# A worked example: shear modulus and formation energy in crystals that contain tin

Each row of the table is one of 16 crystals that contain tin, and the columns give the shear modulus and formation energy. These values were obtained by calculation with PET-MAD-S 1.6 in UPET.

| crystal | structure | shear modulus (GPa) | formation energy (eV/atom) |
|---|---|---|---|
| Li2HgSn | F-43m | 10.98 | -0.3456 |
| HgSnN2 | R3m | 30.53 | 0.6481 |
| NaCuSnN2 | P-4m2 | 24.65 | 0.3140 |
| Ge3Sn5C2 | Cm | 29.95 | 0.5601 |
| GeSn4C | Imm2 | 23.86 | 0.5080 |
| LaPd2Sn | P4/mmm | 16.15 | -0.6951 |
| Cs2GeSnCl6 | P4/mmm | 12.71 | -1.5784 |
| Nb5VSn2 | P-4m2 | 52.76 | -0.1784 |
| Cu6SnPb | Pmm2 | 33.97 | 0.1049 |
| Si9Sn | R3m | 48.49 | 0.0698 |
| Cd2SnF6 | Cmcm | 27.36 | -2.4414 |
| Zn4SiGeSn2N8 | P1 | 87.40 | -0.3988 |
| Si6Ge2Sn3C | P3 | 49.15 | 0.2182 |
| Ca3SnSe4 | Pm-3m | 32.63 | -1.8453 |
| CuAgSn | R3m | 24.83 | 0.2269 |
| Au7Sn | Fm-3m | 14.34 | 0.0223 |

Start by finding the ends of the range. HgSnN2 has the highest formation energy in the table, 0.6481 eV/atom, and Cd2SnF6 has the lowest formation energy, -2.4414 eV/atom. Plotting formation energy against shear modulus for these crystals would give no clear trend.